The table below lists the net spin moment per atom, density and volume per atom of 17 crystals that contain iron, which we calculate with PBEsol in the unnamed plane-wave code. We take the mean atomic mass from the formula, not from the calculations.

| crystal | mean atomic mass (u) | net moment per atom (μB) | density (g/cm³) | volume per atom (Å³) |
|---|---|---|---|---|
| Fe4B3 (C2/c) | 37 | 0.9 | 7.4 | 8.246 |
| MnFeCo2B2 (Fmm2) | 42 | 0.8 | 8.1 | 8.501 |
| ScCrFeCoO6 (R3) | 31 | 0.8 | 5.3 | 9.704 |
| MnFe3Ni12 (P4/mmm) | 58 | 1.2 | 9.0 | 10.670 |
| MnFeCo2Ni4 (Pmm2) | 58 | 1.4 | 9.0 | 10.675 |
| MnFe6Co (Amm2) | 56 | 2.0 | 8.6 | 10.831 |
| BiFeO3 (cubic perovskite) | 63 | 0.5 | 9.5 | 10.935 |
| MnFeP2 (Pmc2_1) | 43 | 0.2 | 6.5 | 11.024 |
| MnAlFeCo (F-43m) | 49 | 0.8 | 7.4 | 11.052 |
| AlFe3 (Fm-3m) | 49 | 1.4 | 7.1 | 11.343 |
| InFe3Co3Ir (Pmmm) | 81 | 1.7 | 10.8 | 12.487 |
| FePd (P4/mmm) | 81 | 1.6 | 10.2 | 13.178 |
| FeCoPt2 (Cmmm) | 126 | 1.4 | 15.9 | 13.212 |
| FeCoPt2 (R3m) | 126 | 1.3 | 15.8 | 13.300 |
| Al4FeOs (Pmc2_1) | 59 | 0.0 | 7.3 | 13.333 |
| FeCu3Se2S2 (Cmm2) | 59 | 0.4 | 5.1 | 19.067 |
| Fe2TeSe (C222) | 80 | 0.0 | 6.2 | 21.451 |

For volume per atom, the values run between 8.246 Å³ for Fe4B3 and 21.451 Å³ for Fe2TeSe. Most crystals that have a higher mean atomic mass also show a larger volume per atom. One departure is seen for MnFe3Ni12, whose mean atomic mass of 58 u is higher than the 43 u of MnFeP2, while its volume per atom of 10.670 Å³ is smaller than the 11.024 Å³ of MnFeP2. A nearly equal mean atomic mass (58 u for MnFe3Ni12, 59 u for FeCu3Se2S2) does not bring a similar volume per atom here, since the values are 10.670 Å³ and 19.067 Å³.